### Calculated lattice parameter a, Debye temperature, Young's modulus and elastic constant C44 of crystals of space group Pa-3 that contain oxygen

Calculations with the unnamed code at the PBEsol level have now been completed for 10 crystals of space group Pa-3 that contain oxygen, and the table gives their lattice parameter a, Debye temperature, Young's modulus and elastic constant C44.

<table>
<tr><th>crystal</th><th>a (Å)</th><th>elastic Debye temperature (K)</th><th>Young's modulus (GPa)</th><th>C44 (GPa)</th></tr>
<tr><td>RuO2</td><td>4.8168</td><td>714.1</td><td>415.2</td><td>176</td></tr>
<tr><td>IrO2</td><td>4.8626</td><td>539.4</td><td>399.1</td><td>173</td></tr>
<tr><td>GeO2</td><td>4.7108</td><td>772.7</td><td>384.8</td><td>156</td></tr>
<tr><td>AlHO2</td><td>4.7652</td><td>1109.8</td><td>365.6</td><td>137</td></tr>
<tr><td>HfO2</td><td>5.1473</td><td>473.1</td><td>275.0</td><td>96</td></tr>
<tr><td>TiO2</td><td>4.8441</td><td>755.8</td><td>283.4</td><td>96</td></tr>
<tr><td>ScHO2</td><td>5.1810</td><td>795.7</td><td>232.6</td><td>82</td></tr>
<tr><td>LuHO2</td><td>5.4255</td><td>459.8</td><td>199.1</td><td>74</td></tr>
<tr><td>InHO2</td><td>5.3209</td><td>537.0</td><td>197.4</td><td>72</td></tr>
<tr><td>TlHO2</td><td>5.5254</td><td>325.9</td><td>115.4</td><td>45</td></tr>
</table>

- The largest lattice parameter a in the table belongs to TlHO2, at 5.5254 Å, and the smallest to GeO2, at 4.7108 Å.
- Looking across the table, lattice parameter a tends to fall as Young's modulus rises, although the trend is not strict.
- Against this trend, RuO2 has a higher Young's modulus than GeO2 (415.2 GPa and 384.8 GPa), but its lattice parameter a of 4.8168 Å is larger than the 4.7108 Å of GeO2.
- Averaged over the 5 crystals that contain hydrogen, the lattice parameter a is 5.2436 Å, compared with 4.8763 Å for all others.